## Crystals that contain oxygen: band gaps

Below are 7 crystals that contain oxygen. We calculated their band gaps with WC, using SIESTA 5.4.2. The structures used here come from an earlier relaxation with PBE, which is another method. The column with mean atomic mass is not a result of the calculations. It follows directly from the formula.

```
crystal     structure  mean atomic mass (u)  band gap (eV)
HfTiO4         P2_1/m                  48.4           3.10
V2O3             R-3c                  30.0           0.00
Ba2SrHf3O9      P-3m1                  69.4           3.46
KAgH2O2          Amm2                  30.2           0.00
LaLuY2O6         P3m1                  58.8           3.81
SrSc2SnO6         R32                  39.2           1.29
ZrTiO4         P4/nbm                  33.8           2.85
```

Crystals with a higher mean atomic mass tend to have a larger band gap as well. Take Ba2SrHf3O9 and LaLuY2O6. The mean atomic mass of Ba2SrHf3O9 is higher (69.4 u vs. 58.8 u), but its band gap is smaller (3.46 eV vs. 3.81 eV). This goes against the trend.